Calculated distance to the site's neighbours and change in volume per atom of point defects in crystals that contain antimony

For 11 point defects in crystals that contain antimony, we calculated the distance to the site's neighbours and change in volume per atom with CHGNet 0.3.0+D3(BJ), using the chgnet package. The results are collected in the table below.

```
crystal        crystal structure                                                               defect  mean distance to neighbours (Å)  change in volume (%)
Al3GaSb4                     R3m                                                             8.33% Zn                             2.61                 -0.52
ZnSb2O4                 P4_2/mbc                                           Sn-doped, cell of 28 atoms                             2.13                 -2.42
Al2GaInSb2As2                 Pm  Pb-doped, +1.2% biaxial strain in the (001) plane, cell of 32 atoms                             2.88                  0.93
AgSbO3                     Fd-3m                                           Au-doped, cell of 40 atoms                             2.58                 -0.14
BiSb3Te6                     R3m                                           Si-doped, cell of 30 atoms                             3.06                 -0.72
Bi3SbTe6                     R3m                                                             16.7% Sn                             3.10                 -1.12
SbSBr                       Pnma                                           Cl-doped, cell of 24 atoms                             2.77                  1.51
Sb2TeSe2                     R3m                                                             14.3% Bi                             2.87                 -1.27
TiCoSb              half-Heusler                                           Te-doped, cell of 24 atoms                             2.45                 -0.29
Mg6SbPN2                  P4/mmm                                                                25% O                             2.12                 -0.73
Ga2SbAs                    P-4m2                                            P-doped, cell of 32 atoms                             2.36                 -0.76
```

Comparing the change in volume per atom with the distance to the site's neighbours, no clear trend emerges across these crystals.